### Formation energy and band gap on the k-point mesh of crystals of space group R-3c

For 9 crystals of space group R-3c, formation energy and band gap on the k-point mesh were calculated with PBE+U in VASP and are tabulated below. A gap below 0.1 eV counts as zero.

```
crystal,formation energy (eV/atom),gap on the k-point mesh (eV)
Cs3Gd2Br3Cl6,-2.496,4.39
LaFeO3,-2.864,2.96
CaMn3PtO6,-1.835,1.94
Sr3VMnO6,-2.833,1.33
Ca3VPtO6,-2.496,1.31
Mn3AgO4,-1.433,0.00
GdBe6AlAu3,-0.144,0.00
NiCu3O3,-0.617,0.00
Sr3MnIrO6,-2.481,0.00
```

Where the band gap on the k-point mesh is larger, the formation energy is usually lower. One departure: CaMn3PtO6 exceeds Ca3VPtO6 in band gap on the k-point mesh (1.94 eV against 1.31 eV), while its formation energy of -1.835 eV/atom is higher than the -2.496 eV/atom of Ca3VPtO6.